**A comparison of band gap and electron affinity across films with (001) faces**

The band gap and electron affinity of 7 films with (001) faces are given in the table below. None of these values is measured: each was calculated with PBE+D3 in GPAW. The geometries come from an earlier relaxation with PBE.

| crystal | crystal structure | film | band gap (eV) | electron affinity (eV) |
|---|---|---|---|---|
| ZnSn2O5(001) | Cmcm | 15.6 Å | 0.624 | 5.9 |
| ZnO(001) | rock salt | 13.0 Å | 0.701 | 4.5 |
| AgCl(001) | rock salt | 8.4 Å | 1.142 | 4.4 |
| Si2SeO3(001) | – | 7 Å, Se at the surface | 2.407 | 4.0 |
| Si2SO3(001) | – | 7 Å, S at the surface | 2.875 | 4.2 |
| SiO2(001) | – | 7 Å, O at the surface | 3.616 | 4.5 |
| RbF(001) | rock salt | 17.2 Å | 4.872 | 0.8 |

The band gap is largest for RbF(001), at 4.872 eV, and smallest for ZnSn2O5(001), at 0.624 eV. Broadly speaking, the electron affinity falls as the band gap rises, though there are some exceptions. One exception concerns SiO2(001) and Si2SeO3(001). The band gap is larger for SiO2(001) (3.616 eV) than for Si2SeO3(001) (2.407 eV), while the electron affinity of SiO2(001), at 4.5 eV, is larger than that of Si2SeO3(001), at 4.0 eV.